**Calculated density and volume per atom of crystals of space group P-6m2 that contain sulfur**

Table 1 lists the density and volume per atom of 10 crystals of space group P-6m2 that contain sulfur, calculated at the rev-vdW-DF2 level with Quantum ESPRESSO. Unlike the other columns, the mean atomic mass is obtained from the formula rather than from the calculations.

| crystal | density (g/cm³) | volume per atom (Å³) | mean atomic mass (u) |
|---|---|---|---|
| ZnPbSeS | 5.45 | 29.2 | 95.9 |
| HfMoPb2S4 | 7.54 | 22.5 | 102.1 |
| MgCdS2 | 3.10 | 26.9 | 50.2 |
| WSO | 8.77 | 14.6 | 77.3 |
| NbWTe2S2 | 7.47 | 22.1 | 99.3 |
| ZnPbS2 | 5.02 | 27.8 | 84.2 |
| WSnTe2S2 | 7.18 | 24.0 | 103.6 |
| ReWS4 | 7.74 | 17.8 | 83.0 |
| WMoTe2S2 | 7.73 | 21.4 | 99.9 |
| TaSnTe2S2 | 6.97 | 24.6 | 103.2 |

WSO shows the highest density in the set, 8.77 g/cm³, and MgCdS2 the lowest, 3.10 g/cm³. Across the table, density and volume per atom broadly move in opposite directions. Exceptions do occur. ZnPbSeS has a higher density than MgCdS2 (5.45 g/cm³ against 3.10 g/cm³), yet its volume per atom is larger (29.2 Å³ against 26.9 Å³). Despite occupying more volume per atom, ZnPbSeS exceeds MgCdS2 in density. Its atoms weigh 95.9 u on average, compared with 50.2 u for MgCdS2, and since density is mean atomic mass over volume per atom, this larger mass decides the comparison. The 5 crystals that contain tungsten have a mean density of 7.78 g/cm³, compared with 5.62 g/cm³ for the rest.